### Calculated volume per atom and density of crystals of two elements

We calculated the volume per atom and density of 17 crystals of two elements. The method was PBE. The calculations ran in the unnamed code. The mean atomic mass is not a result of the calculations. It follows from the formula. Measured volumes are usually slightly smaller than those from PBE. This makes the calculated densities slightly too low.

| crystal | structure | volume per atom (Å³) | mean atomic mass (u) | density (g/cm³) |
|---|---|---|---|---|
| Re3Bi | Cu3Au type | 17.2 | 192 | 18.5 |
| Ta3W2 | Fmmm | 17.3 | 182 | 17.5 |
| W2O | P3m1 | 15.1 | 128 | 14.0 |
| Hf3S5 | C2/m | 20.8 | 87 | 6.9 |
| CdF | R-3m | 16.4 | 66 | 6.7 |
| CuSb5 | P-1 | 28.4 | 112 | 6.5 |
| SbAs | NiAs type | 25.1 | 98 | 6.5 |
| Zr2C | P4_2/mnm | 17.2 | 65 | 6.3 |
| CdF2 | fluorite | 13.7 | 50 | 6.1 |
| AlRu | zinc blende | 21.2 | 64 | 5.0 |
| Sc3Ru | Cu3Au type | 19.9 | 59 | 4.9 |
| Y3Ti | Cu3Au type | 28.0 | 79 | 4.7 |
| Mg4Au | Cmmm | 22.6 | 59 | 4.3 |
| Al3Se2 | R-3m | 20.2 | 48 | 3.9 |
| MgSe | wurtzite | 26.9 | 52 | 3.2 |
| BeS3 | Cu3Au type | 15.0 | 26 | 2.9 |
| Ca3C5 | F-43m | 19.7 | 23 | 1.9 |

No crystal in the table has a volume per atom above that of CuSb5, which is 28.4 Å³. No crystal has one below that of CdF2, which is 13.7 Å³. For these crystals, knowing the volume per atom does not help to guess the density. We use a simple relation. Density equals mean atomic mass over volume per atom. In units of u and Å³, a factor of 1.6605 gives g/cm³. The volume per atom of Ta3W2 is 17.3 Å³, close to the 17.2 Å³ of Zr2C. Yet the density of Ta3W2 is 17.5 g/cm³, while that of Zr2C is 6.3 g/cm³.